### Calculation of Fermi velocity and lattice parameter a for crystals with the Heusler structure that contain gold

The Fermi velocity and lattice parameter a of 6 crystals with the Heusler structure that contain gold have been calculated with PBE, using VASP 6.6.1. The results are collected in the following table.

\begin{tabular}{lrr}
\hline
crystal & mean Fermi velocity (×10⁵ m/s) & a (Å) \\
\hline
Cd2AgAu & 14.35 & 6.7723 \\
MgAg2Au & 12.30 & 6.5988 \\
Ga2AgAu & 11.68 & 6.6189 \\
Zn2AuPd & 11.24 & 6.2529 \\
InAuPd2 & 8.80 & 6.5027 \\
TbInAu2 & 2.44 & 7.0421 \\
\hline
\end{tabular}

The lattice parameter a does not follow the Fermi velocity in any clear way here. The smallest lattice parameter a was calculated for Zn2AuPd and the largest for TbInAu2, with values of 6.2529 Å and 7.0421 Å respectively.